# Calculated elastic constant C11, density, shear modulus and minimum direct gap for crystals of three elements

Listed below are 10 crystals of three elements together with their elastic constant C11, density, shear modulus and minimum direct gap. All values were obtained from LDA calculations performed in the unnamed plane-wave code. Densities calculated with LDA are usually slightly too high, because the volumes it gives are slightly smaller than measured.

| crystal | C11 (GPa) | density (g/cm³) | shear modulus (GPa) | minimum direct gap (eV) |
|---|---|---|---|---|
| AgNO3 (R-3c) | 96.7 | 4.8 | 11.35 | 1.5 |
| NaNO3 (R-3c) | 83.4 | 2.5 | 17.19 | 3.4 |
| K2PdC2 (P-3m1) | 44.1 | 3.1 | 18.24 | 1.4 |
| Ba3HfO5 (I4/mcm) | 122.6 | 7.1 | 36.73 | 2.7 |
| ScGa2N3 (P3m1) | 302.1 | 5.2 | 73.53 | 2.4 |
| Ga2InN3 (P3m1) | 292.7 | 6.6 | 83.70 | 0.4 |
| LiCoO2 (R-3m) | 395.1 | 5.4 | 97.52 | 1.0 |
| TiSi5N8 (I-4) | 321.8 | 3.6 | 100.42 | 2.7 |
| YAl3N4 (Pm-3m) | 408.0 | 4.7 | 173.85 | 1.5 |
| Al3InN4 (Pm-3m) | 404.1 | 5.6 | 177.11 | 3.4 |

The shear modulus and the elastic constant C11 broadly increase together: where the shear modulus is higher, the elastic constant C11 is usually higher. The tendency does not hold for K2PdC2 and AgNO3. Although the shear modulus of K2PdC2 is higher (18.24 GPa compared with 11.35 GPa), its elastic constant C11, 44.1 GPa, is lower than that of AgNO3, 96.7 GPa. Of the crystals listed, Al3InN4 has the highest shear modulus (177.11 GPa) and AgNO3 the lowest (11.35 GPa). Separating the 4 crystals that contain oxygen from the others gives mean values of the shear modulus of 40.70 GPa and 104.48 GPa, respectively.